# Data on formation energy and minimum direct gap for crystals of space group C222_1 that contain oxygen

Listed below are 8 crystals of space group C222_1 that contain oxygen with their formation energy and minimum direct gap, as obtained from PBE calculations in CP2K. Unlike the other quantities, the mean atomic mass requires no calculation beyond the formula.

<table>
<tr><th>crystal</th><th>formation energy (eV/atom)</th><th>mean atomic mass (u)</th><th>minimum direct gap (eV)</th></tr>
<tr><td>AlPO4</td><td>−2.59</td><td>20.33</td><td>5.43</td></tr>
<tr><td>TiSiO4</td><td>−2.92</td><td>23.32</td><td>3.82</td></tr>
<tr><td>ZrSiO4</td><td>−3.00</td><td>30.55</td><td>4.75</td></tr>
<tr><td>SnSiO4</td><td>−1.87</td><td>35.13</td><td>2.97</td></tr>
<tr><td>Li2HgGeO4</td><td>−1.49</td><td>43.89</td><td>1.50</td></tr>
<tr><td>HfSiO4</td><td>−3.10</td><td>45.10</td><td>4.69</td></tr>
<tr><td>SiPbO4</td><td>−1.69</td><td>49.88</td><td>1.66</td></tr>
<tr><td>Y3TaO7</td><td>−3.48</td><td>50.88</td><td>3.92</td></tr>
</table>

Where the formation energy is higher, the minimum direct gap is mostly smaller. Against the trend, AlPO4, although its formation energy (−2.59 eV/atom) is higher than that of Y3TaO7 (−3.48 eV/atom), has a minimum direct gap of 5.43 eV, which is larger than the 3.92 eV of Y3TaO7.

The formation energy is highest for Li2HgGeO4 (−1.49 eV/atom) and lowest for Y3TaO7 (−3.48 eV/atom). The values TiSiO4 −2.92 eV/atom, ZrSiO4 −3.00 eV/atom, HfSiO4 −3.10 eV/atom show a fall in formation energy with each step down the group.